Crystals of space group P-4m2: band gaps

For 8 crystals of space group P-4m2, the band gaps below were calculated with HSE06 in VASP. The structures had been relaxed beforehand with a different method, PBEsol. The formula alone fixes the mean atomic mass, so it is not a result of the calculations.

| crystal | mean atomic mass (u) | band gap (eV) |
|---|---|---|
| GaInBi2 | 151 | 0.000 |
| InBP2 | 47 | 0.789 |
| Pb2SeS | 131 | 0.838 |
| KIn3P2Te2 | 88 | 1.133 |
| ScZnAlC2 | 32 | 1.464 |
| SiC3 | 16 | 2.246 |
| Al3InP4 | 40 | 2.248 |
| Mg2SeS | 40 | 3.851 |

The band gap ranges from 0.000 eV for GaInBi2 to 3.851 eV for Mg2SeS. Where the mean atomic mass is higher, the band gap tends to be smaller. An exception: Mg2SeS has a higher mean atomic mass than SiC3 (40 u against 16 u), and still its band gap of 3.851 eV is larger than that of SiC3, 2.246 eV. The 4 crystals that contain indium have a mean band gap of 1.042 eV, the others one of 2.100 eV.